Using the unnamed code with r2SCAN, I calculated the net spin moments per atom of 16 crystals that contain tungsten, and these are the values. Before these calculations, the structures were relaxed with PBE. Unlike the other columns, the mean atomic mass follows directly from the formula.

```
crystal,net moment per atom (μB),mean atomic mass (u)
AlCo8W3 (R3m),1.086,87.5
Co3Ni2W2 (I4mm),0.850,94.6
ZrFe2WO8 (Amm2),0.833,42.9
Fe2WB3 (C2/m),0.715,54.7
Fe2WB3 (Amm2),0.703,54.7
ZrCo2WO8 (Amm2),0.667,43.4
ZrMn2WO8 (Amm2),0.667,42.7
Cr3WO8 (Pm),0.641,39.0
Mn2WB4 (Immm),0.587,48.1
CrW2N3 (Cm),0.424,76.9
HfV2WO8 (P2),0.333,49.4
TaCo8NiW2 (Pmm2),0.241,89.9
TiWCN (P3m1),0.240,64.4
CrW4MoN6 (P1),0.229,80.6
ZrTi3W4Si8 (Pm),0.028,74.7
VWO4 (Cmmm),0.000,49.8
```

The largest net spin moment per atom I found is that of AlCo8W3 (1.086 μB). The smallest net spin moment per atom is that of VWO4 (0.000 μB). In this table I see no clear relation between the mean atomic mass and the net spin moment per atom. The 3 crystals that contain iron have a mean net spin moment per atom of 0.750 μB, the others one of 0.461 μB.